Maximum gap near the Fermi level and maximum atomic spin moment of point defects in crystals that contain nitrogen

Below are the maximum gap near the Fermi level and maximum atomic spin moment of 15 point defects in crystals that contain nitrogen. The values come from PBEsol calculations done in VASP 6.6.1, not from measurement.

```
crystal    crystal structure                                     defect  max. gap near the Fermi level (eV)  max. spin moment of an atom (μB)
Si3N4                 P6_3/m                 Cr-doped, cell of 28 atoms                               0.780                             1.785
Zn2SiGeN4                 Pc               Si vacancy, cell of 31 atoms                               1.874                             0.473
Si2N2O                Cmc2_1                                      25% P                               3.151                             0.343
SrSi6N8                 Imm2                                    12.5% C                               1.926                             0.327
Al2GaB3N6               P31m                B vacancy, cell of 35 atoms                               3.550                             0.293
AlN              zinc blende                 Ge-doped, cell of 32 atoms                               1.476                             0.283
Al5GaN6                 P31m                                    16.7% C                               3.277                             0.279
SiGe3N4O2                 P1  N vacancy (site 1 of 4), cell of 29 atoms                               1.554                             0.252
AlInB4N6                  Cm  B vacancy (site 2 of 4), cell of 35 atoms                               0.979                             0.235
LiH2N                    I-4                  S-doped, cell of 32 atoms                               0.933                             0.232
SiN2                    Pa-3                 Bi-doped, cell of 48 atoms                               1.864                             0.167
Al5Ga3N8                P3m1                                   11.1% Pb                               1.320                             0.166
ZnN2O6                  Pa-3                 Si-doped, cell of 36 atoms                               2.980                             0.111
Al2PN                    R3m                P vacancy, cell of 27 atoms                               0.298                             0.099
Si2GeN4                I-42d                  B-doped, cell of 28 atoms                               3.131                             0.089
```

No clear tendency links the maximum gap near the Fermi level to the maximum atomic spin moment in this table. The B vacancy in Al2GaB3N6 has the largest maximum gap near the Fermi level in the table, 3.550 eV, and the P vacancy in Al2PN the smallest, 0.298 eV.